# Point defects in crystals that contain hafnium: gap between filled and empty levels, distance to the site's neighbours and change in volume per atom

Unnamed-code calculations at the PBEsol level were carried out for 9 point defects in crystals that contain hafnium, and the resulting gap between filled and empty levels, distance to the site's neighbours and change in volume per atom are tabulated below.

```
crystal,crystal structure,defect,gap between filled and empty levels (eV),mean distance to neighbours (Å),change in volume (%)
HfSiO4,P-6m2,"P-doped, cell of 36 atoms",1.034,2.2193,-3.30
ZrHf3O8,P-4m2,16.7% Si,4.282,1.6778,-2.50
SrHfTiPbO6,I-4,"Ni-doped, cell of 40 atoms",0.489,1.8985,-1.41
HfO2,P4_2/nmc,12.5% Fe,0.461,1.8454,-1.11
CaHf2PbO6,Imm2,"Ag-doped, cell of 40 atoms",0.000,2.5437,-0.39
Sr2ZrHfO6,I4/m,"N-doped, cell of 40 atoms",0.000,2.1180,0.49
La2MgHfO6,P2_1/c,8.33% N,0.271,2.3148,0.93
HfTi3O8,C222,"In-doped, cell of 36 atoms",0.230,2.1479,2.64
HfSiC2,P6_3mc,"25% As, +0.8% biaxial strain in the (0001) plane",0.000,2.4024,12.03
```

Of all entries, the change in volume per atom is largest for HfSiC2 with 25% As (12.03 %) and smallest for P-doped HfSiO4 (-3.30 %). Where the gap between filled and empty levels is larger, the change in volume per atom is, as a rule, smaller. This tendency is not followed by La2MgHfO6 with 8.33% N and Ag-doped CaHf2PbO6. Although La2MgHfO6 with 8.33% N has the larger gap between filled and empty levels (0.271 eV against 0.000 eV), its change in volume per atom is larger (0.93 % against -0.39 %).